The volume per atom and band gap of crystals that contain yttrium, calculated

The table gives volume per atom and band gap for 11 crystals that contain yttrium, calculated with r2SCAN in the unnamed plane-wave code. The mean atomic mass comes from the formula, not from the calculations.

```
crystal     structure  volume per atom (Å³)  band gap (eV)  mean atomic mass (u)
YAl3B2N6         P3m1                  10.7            0.0                  23.0
YNbInC         P6_3mc                  18.6            0.0                  77.2
Y6Al2O          Fm-3m                  24.3            0.0                  67.0
Y2InN3         P4/mmm                  14.1            0.6                  55.8
Y3Sc2InN6        P3m1                  13.2            0.9                  46.3
Y3Al2N5          Immm                  12.4            1.0                  39.1
Y2Sc3In3N8       Cmm2                  12.7            1.8                  48.1
YBi2BrO4       P4/mmm                  17.4            1.8                  81.3
YAl2N3           Cmcm                  10.8            2.3                  30.8
Y2Hf2O7         Fd-3m                  13.0            3.8                  58.8
La2Lu2Y2O9       P3m1                  14.2            4.0                  63.3
```

At the top of the range in volume per atom stands Y6Al2O, with 24.3 Å³. At the bottom stands YAl3B2N6, with 10.7 Å³. A higher mean atomic mass tends to go with a larger volume per atom, though not in every case.

YBi2BrO4 goes against this. Its mean atomic mass is higher than that of Y6Al2O (81.3 u against 67.0 u), yet its volume per atom is smaller (17.4 Å³ against 24.3 Å³). Mean volume per atom: 12.3 Å³ for the 6 crystals that contain nitrogen, 17.5 Å³ for the rest.